For 10 crystals that contain fluorine I computed the minimum direct gaps with GLLB-SC in GPAW 26.7.0. The table gives the results. The calculations start from structures previously relaxed with rev-vdW-DF2. Unlike the other columns, the mean atomic mass follows directly from the formula.

| crystal | structure | minimum direct gap (eV) | mean atomic mass (u) |
|---|---|---|---|
| SiSnTe2F2 | Pmn2_1 | 1.189 | 73.3 |
| Sn2AsF | Pmn2_1 | 1.198 | 82.8 |
| SiSnS2F2 | Pmn2_1 | 3.114 | 41.5 |
| CaSnI2F2 | P4mm | 3.770 | 75.1 |
| Sn2OF2 | C2/m | 4.151 | 58.3 |
| GeF2 | rutile | 5.041 | 36.9 |
| TlF | P4/nmm | 5.244 | 111.7 |
| ZnCd2F6 | Immm | 6.238 | 44.9 |
| GeF2 | P2_12_12_1 | 6.741 | 36.9 |
| PbF2 | Pnma | 7.194 | 81.7 |

The mean atomic mass and the minimum direct gap do not appear to be related in any clear way here. Sn2AsF and PbF2 have nearly the same mean atomic mass (82.8 u and 81.7 u) but clearly different minimum direct gaps (1.198 eV and 7.194 eV).